We ran PBEsol calculations in the unnamed code on 10 crystals of space group P4/nmm that contain nitrogen, and the table shows the resulting basal-plane product of resistivity and mean free path, Drude plasma energy and formation energy.

```
crystal	basal-plane product of resistivity and mean free path (×10⁻¹⁶ Ω m²)	Drude plasma energy (eV)	formation energy (eV/atom)
TaNbN	6.844	5.37	-0.8213
ZrRuN	7.280	4.62	-0.0009
HfTaN	8.899	5.36	-0.8591
TaVN	8.757	5.05	-0.9893
TaMoN	9.124	4.23	-0.8962
TiTaN	12.042	3.86	-0.8993
HfNbN	10.754	4.77	-1.2126
RuWN	5.740	5.95	-0.1377
VWN	5.848	6.39	-0.4719
ZrWN	8.481	4.11	-0.2878
```

There is a general tendency for the basal-plane product of resistivity and mean free path to be smaller in crystals whose formation energy is higher, with some exceptions. The tendency does not hold for ZrRuN and VWN. Although the formation energy of ZrRuN is higher (-0.0009 eV/atom against -0.4719 eV/atom), its basal-plane product of resistivity and mean free path is larger than that of VWN (7.280 ×10⁻¹⁶ Ω m² against 5.848 ×10⁻¹⁶ Ω m²). Looking at the formation energy, the values span from -1.2126 eV/atom for HfNbN to -0.0009 eV/atom for ZrRuN.